Worked example: lattice parameter a and density of crystals with the spinel structure

Using MACE 0.3.16 at the MACE-MPA-0 level, we computed the lattice parameter a and density of 8 crystals with the spinel structure. The table collects these results. Unlike the other values, the mean atomic mass needs no calculation beyond the formula.

```
crystal   a (Å)  density (g/cm³)  mean atomic mass (u)
ZnRh2O4    8.65             6.88                    48
Cr2CdS4   10.32             4.16                    49
ZnIn2Se4  11.29             5.63                    87
Ni2SiO4    8.14             5.16                    30
ZnIn2S4   10.72             4.56                    60
Cr2FeS4    9.92             3.92                    41
CdFe2O4    8.86             5.51                    41
MgTi2O4    8.53             3.94                    26
```

In most cases, the crystal with the higher mean atomic mass also has the larger lattice parameter a. A counterexample is found in ZnRh2O4 and Cr2FeS4: 48 u against 41 u in mean atomic mass, so ZnRh2O4 has the higher mean atomic mass, but 8.65 Å against 9.92 Å in lattice parameter a, so its lattice parameter a is smaller. Of the crystals in the table, ZnIn2Se4 has the largest lattice parameter a, 11.29 Å, and Ni2SiO4 has the smallest, 8.14 Å. If we take only the 4 crystals that contain oxygen, we find a mean lattice parameter a of 8.54 Å, compared with 10.56 Å for all others.